Point defects in crystals that contain oxygen: density of states near the Fermi level and change in volume per atom

This table holds density of states near the Fermi level and change in volume per atom for 15 point defects in crystals that contain oxygen. The calculations used HSE06 as implemented in the unnamed code.

```
crystal  crystal structure                      defect  DOS within 0.4 eV of the Fermi level (states/eV per atom)  change in volume (%)
Ti5Ge3O           P6_3/mcm  Zr-doped, cell of 36 atoms                                                      0.382                  1.48
RuO2              P4_2/mnm  Si-doped, cell of 24 atoms                                                      0.365                  5.10
BaRuO3            P6_3/mmc  Sb-doped, cell of 30 atoms                                                      0.364                  2.60
Ca3InO               Pm-3m                    8.33% Na                                                      0.356                 -0.13
IrO2                rutile                    12.5% Se                                                      0.335                  0.77
Ti2O             CdI2 type                     5.56% N                                                      0.249                  0.05
Ti2O3                 R-3c                     4.17% F                                                      0.246                  0.54
SrCu2O3               Cmmm                     5.56% F                                                      0.227                  0.87
MgCu2O3               Pmmn                     8.33% F                                                      0.192                  3.28
Nb4O5             P4_2/nmc                      2.5% N                                                      0.184                 -0.14
CaCu2O3               Pmmn                     8.33% H                                                      0.178                  0.44
CaCuO2              P4/mmm  Ag-doped, cell of 32 atoms                                                      0.162                  0.45
CoPtO2                R-3m  Re-doped, cell of 28 atoms                                                      0.097                  0.29
CdO              rock salt  Bi-doped, cell of 32 atoms                                                      0.044                  2.69
La2BiO2             I4/mmm  Mo-doped, cell of 25 atoms                                                      0.039                  3.32
```

The density of states near the Fermi level is highest for Zr-doped Ti5Ge3O, with 0.382 states/eV per atom, and lowest for Mo-doped La2BiO2, with 0.039 states/eV per atom. We see no clear link between the change in volume per atom and the density of states near the Fermi level here.